### Sulfur vacancies: calculated maximum shift of a host atom and density of states near the Fermi level

For 10 sulfur vacancies, the maximum shift of a host atom and density of states near the Fermi level were calculated with r2SCAN, using VASP 6.6.1, and are summarised in the table.

```json
[
  {"crystal": "TaReTe2S2", "crystal structure": "Imm2", "defect": "S vacancy (next to 2 Re and 1 Ta), cell of 23 atoms", "max. shift of a host atom (Å)": 0.153, "DOS within 0.4 eV of the Fermi level (states/eV per atom)": 0.504},
  {"crystal": "Cd2SeS", "crystal structure": "R-3m", "defect": "S vacancy, cell of 27 atoms", "max. shift of a host atom (Å)": 0.206, "DOS within 0.4 eV of the Fermi level (states/eV per atom)": 0.126},
  {"crystal": "Co3Sn2S2", "crystal structure": "R-3m", "defect": "S vacancy, cell of 27 atoms", "max. shift of a host atom (Å)": 0.142, "DOS within 0.4 eV of the Fermi level (states/eV per atom)": 0.406},
  {"crystal": "MgSnS2", "crystal structure": "Pmmm", "defect": "S vacancy (next to 6 Mg), cell of 23 atoms", "max. shift of a host atom (Å)": 1.149, "DOS within 0.4 eV of the Fermi level (states/eV per atom)": 0.069},
  {"crystal": "CoS2", "crystal structure": "Pa-3", "defect": "S vacancy, cell of 23 atoms", "max. shift of a host atom (Å)": 0.140, "DOS within 0.4 eV of the Fermi level (states/eV per atom)": 0.300},
  {"crystal": "NiSbS", "crystal structure": "P2_13", "defect": "S vacancy, cell of 23 atoms", "max. shift of a host atom (Å)": 0.432, "DOS within 0.4 eV of the Fermi level (states/eV per atom)": 0.453},
  {"crystal": "Co2NiS4", "crystal structure": "spinel", "defect": "S vacancy, cell of 27 atoms", "max. shift of a host atom (Å)": 0.278, "DOS within 0.4 eV of the Fermi level (states/eV per atom)": 0.616},
  {"crystal": "V3S4", "crystal structure": "P6_3/m", "defect": "S vacancy (6-fold site), cell of 27 atoms", "max. shift of a host atom (Å)": 0.080, "DOS within 0.4 eV of the Fermi level (states/eV per atom)": 0.536},
  {"crystal": "CuS", "crystal structure": "P6_3/mmc", "defect": "S vacancy (5-fold site), cell of 35 atoms", "max. shift of a host atom (Å)": 0.618, "DOS within 0.4 eV of the Fermi level (states/eV per atom)": 0.377},
  {"crystal": "TaBiSN2", "crystal structure": "P-6m2", "defect": "S vacancy (6-fold site), cell of 29 atoms", "max. shift of a host atom (Å)": 0.113, "DOS within 0.4 eV of the Fermi level (states/eV per atom)": 0.189}
]
```

The largest maximum shift of a host atom in the table is found for the S vacancy in MgSnS2 (1.149 Å), the smallest for the S vacancy in V3S4 (0.080 Å). The maximum shift of a host atom and the density of states near the Fermi level do not appear to be related in any clear way here.